**Table of density of states near the Fermi level, Fermi velocity, density and lattice parameter a for crystals with the rock-salt structure**

With VASP, the density of states near the Fermi level, Fermi velocity, density and lattice parameter a were computed at the PBEsol level for 9 crystals with the rock-salt structure, which are collected in the following table.

```
crystal	DOS within 0.2 eV of the Fermi level (states/eV per atom)	mean Fermi velocity (×10⁵ m/s)	density (g/cm³)	a (Å)
NbS	0.880	7.3	6.7	4.9905
GeAs	0.349	14.5	6.4	5.3514
AuCl	0.333	3.8	9.6	5.4373
RhTe	0.786	6.9	9.8	5.3913
NbAs	0.860	5.5	7.9	5.2136
KS	3.448	1.2	1.9	6.3174
YZn	1.072	3.4	5.2	5.8283
AuBr	0.475	5.0	10.3	5.6324
TaP	0.677	7.2	11.2	5.0154
```

The lattice parameter a ranges from 4.9905 Å for NbS to 6.3174 Å for KS. In general, a larger lattice parameter a goes with a lower Fermi velocity in this table, although the relation does not hold for every pair. An exception to this tendency is GeAs: its lattice parameter a is larger than that of TaP (5.3514 Å against 5.0154 Å), yet its Fermi velocity is higher (14.5 ×10⁵ m/s against 7.2 ×10⁵ m/s). Although the lattice parameter a is almost equal for GeAs and RhTe, at 5.3514 Å and 5.3913 Å, the Fermi velocity differs markedly: 14.5 ×10⁵ m/s for GeAs against 6.9 ×10⁵ m/s for RhTe.